Logged here are 7 crystals of two elements with their densities of states at the Fermi level, computed at the PBE level using SIESTA. Before these calculations, all structures were relaxed with PBEsol. The mean atomic mass given in the table is simply taken from the formula of each crystal.

| crystal | structure | mean atomic mass (u) | DOS at the Fermi level (states/eV per atom) |
|---|---|---|---|
| NiSi | Pnma | 43 | 0.263 |
| Mn3Fe | Cu3Au type | 55 | 1.456 |
| MnCo | P4/mmm | 57 | 1.010 |
| FeNi3 | Cu3Au type | 58 | 0.760 |
| FeCu3 | Cu3Au type | 62 | 1.761 |
| PtSi | Pnma | 112 | 0.222 |
| Ta5Nb | P2/m | 166 | 1.245 |

The highest density of states at the Fermi level in the table belongs to FeCu3 (1.761 states/eV per atom), and the lowest to PtSi (0.222 states/eV per atom). No obvious pattern links the mean atomic mass of these crystals to their density of states at the Fermi level.